# Crystals of space group Fm-3m that contain fluorine: density and volume per atom

Below are 8 crystals of space group Fm-3m that contain fluorine. For each one, the table shows the density and volume per atom that come out of our MACE-MPA-0+D3(BJ) calculations in MACE 0.3.16.

```
crystal,density (g/cm³),volume per atom (Å³)
K2SiF6,2.72,14.932
Na3InF6,3.18,15.542
Na2InAgF6,3.60,17.652
K2InAgF6,3.81,18.103
RbKCd2F6,4.32,17.809
Cs2NaFeF6,4.35,17.499
Rb2InAgF6,4.55,18.526
Cs2InAgF6,5.18,19.297
```

If we compare any two crystals, the one with the larger volume per atom most often has the higher density as well. One exception shows up with K2InAgF6 and Cs2NaFeF6: K2InAgF6 has the larger volume per atom (18.103 Å³ against 17.499 Å³), and still its density is lower, 3.81 g/cm³ against 4.35 g/cm³. To go from mass and volume to density, we divide the mean atomic mass by the volume per atom. In u and Å³, the factor 1.6605 converts this to g/cm³.